## Volume per atom, minimum direct gap and density of crystals of space group P-3m1

We start from a table of 15 crystals of space group P-3m1. The columns give the volume per atom, minimum direct gap and density, which were obtained from rev-vdW-DF2 calculations run in Quantum ESPRESSO 7.5. The mean atomic mass listed here follows from the formula and does not depend on the calculations.

```
crystal      volume per atom (Å³)  mean atomic mass (u)  minimum direct gap (eV)  density (g/cm³)
BeSe                         18.4                 43.99                    4.111             3.97
Mg3H4O5                       8.4                 13.08                    3.812             2.57
HC                            6.4                  6.51                    3.530             1.69
SiH                          16.3                 14.55                    2.115             1.48
SiP                          20.5                 29.53                    1.875             2.39
Mg2Sc2Te2S3                  25.9                 54.43                    1.728             3.48
WMoS4                        18.0                 68.01                    1.490             6.29
ZrHf2S6                      22.3                 71.17                    1.466             5.31
HfPtS4                       20.6                 83.64                    1.251             6.76
ZrSeS                        23.9                 67.42                    1.160             4.69
Sc4CdTe7                     29.6                 98.79                    1.095             5.55
ZrHf4Se10                    25.2                106.33                    1.069             7.01
Ga2SeS                       23.4                 62.62                    1.029             4.45
Pb3Te2Se                     32.8                159.30                    0.671             8.06
Ge2Bi2Te5                    31.2                133.47                    0.564             7.11
```

Comparing the columns, crystals with a larger minimum direct gap mostly have a smaller volume per atom. An exception appears with Mg2Sc2Te2S3 and HfPtS4. Although Mg2Sc2Te2S3 has the larger minimum direct gap (1.728 eV against 1.251 eV), its volume per atom of 25.9 Å³ is larger than the 20.6 Å³ of HfPtS4. A further exception is found with BeSe and HC. Of the two, BeSe has the larger minimum direct gap, 4.111 eV compared with 3.530 eV for HC, but its volume per atom is larger, at 18.4 Å³ against 6.4 Å³.